On the density and mean nearest-neighbour distance of crystals of space group P6_3/mmc

Calculations with PBEsol+SOC in VASP 6.6.1 were made for 8 crystals of space group P6_3/mmc, and the density and mean nearest-neighbour distance obtained from them are listed below.

| crystal | density (g/cm³) | mean nearest-neighbour distance (Å) |
|---|---|---|
| Ge | 5.212 | 2.46 |
| AlAgSe2 | 5.334 | 2.47 |
| AlAgO2 | 6.326 | 1.96 |
| WP2 | 8.352 | 2.25 |
| WAs2 | 9.744 | 2.46 |
| Ni3Sn | 9.838 | 2.53 |
| Ni3Sb | 9.926 | 2.56 |
| WN2 | 12.399 | 1.63 |

The mean nearest-neighbour distance and the density did not show any clear connection here.